Calculated maximum zone-centre phonon frequency without LO shift, elastic constant C11 and entropy at 298 K: crystals of space group I4mm

Below are maximum zone-centre phonon frequency without LO shift, elastic constant C11 and entropy at 298 K for 11 crystals of space group I4mm. The values were computed with PBEsol, using VASP.

| crystal | max. phonon at Γ, no LO shift (cm⁻¹) | C11 (GPa) | entropy at 298 K (J/(K·mol of atoms)) |
|---|---|---|---|
| TiTaNbC3 | 696.85 | 598.93 | 17 |
| HfTaNbC3 | 648.18 | 575.98 | 20 |
| Ti2NbCN2 | 669.24 | 570.67 | 16 |
| Hf2NbC2N | 623.50 | 551.32 | 20 |
| Hf2NbCN2 | 609.75 | 515.84 | 23 |
| ZrHf2C2N | 616.85 | 514.86 | 20 |
| VSiGe | 335.05 | 250.64 | 24 |
| LaIrSi3 | 386.45 | 228.65 | 29 |
| TiAlCu | 304.60 | 182.12 | 28 |
| CaIrSi3 | 390.81 | 157.73 | 28 |
| SnPb2Se2S | 155.71 | 94.60 | 47 |

- The table shows a tendency toward a lower maximum zone-centre phonon frequency without LO shift in crystals with a higher entropy at 298 K.
- The tendency does not hold for LaIrSi3 and TiAlCu. Although the entropy at 298 K of LaIrSi3 (29 J/(K·mol of atoms)) is higher than that of TiAlCu (28 J/(K·mol of atoms)), its maximum zone-centre phonon frequency without LO shift (386.45 cm⁻¹) is higher than that of TiAlCu (304.60 cm⁻¹).
- Entropy at 298 K ranges from 16 J/(K·mol of atoms) for Ti2NbCN2 to 47 J/(K·mol of atoms) for SnPb2Se2S.
- Mean entropy at 298 K: 19 J/(K·mol of atoms) for the 6 crystals that contain carbon, 31 J/(K·mol of atoms) for the rest.